# Table of volume per atom and density for crystals that contain tin

I ran r2SCAN+SOC calculations in the unnamed plane-wave code for 9 crystals that contain tin, and the table gives their volume per atom and density. The mean atomic mass column is derived from the formulas, not from the calculations.

```
crystal          structure  volume per atom (Å³)  density (g/cm³)  mean atomic mass (u)
MgSiSnO5              Amm2                 11.10             4.69                    31
HfSnO4            I4_1/amd                 12.97             7.70                    60
Si4Sn                 C2/m                 22.66             3.39                    46
AgSn             NiAs type                 23.09             8.15                   113
MgSn3             P6_3/mmc                 25.43             6.21                    95
SiGe6Sn5              P31m                 27.30             5.36                    88
Si2SnPb5              P3m1                 34.82             7.22                   151
SiSn6Pb5                P1                 36.49             6.74                   148
CsSnI3    cubic perovskite                 48.72             4.31                   126
```

Of the crystals in the table, CsSnI3 has the largest volume per atom, at 48.72 Å³, and MgSiSnO5 has the smallest volume per atom, at 11.10 Å³. Crystals with a larger volume per atom mostly have a higher mean atomic mass as well. The tendency does not hold for SiGe6Sn5 and AgSn. With 27.30 Å³ against 23.09 Å³, SiGe6Sn5 has the larger volume per atom, but its mean atomic mass, 88 u, is lower than that of AgSn, 113 u. Si4Sn and AgSn have nearly the same volume per atom (22.66 Å³ and 23.09 Å³) but clearly different values of the mean atomic mass (46 u and 113 u).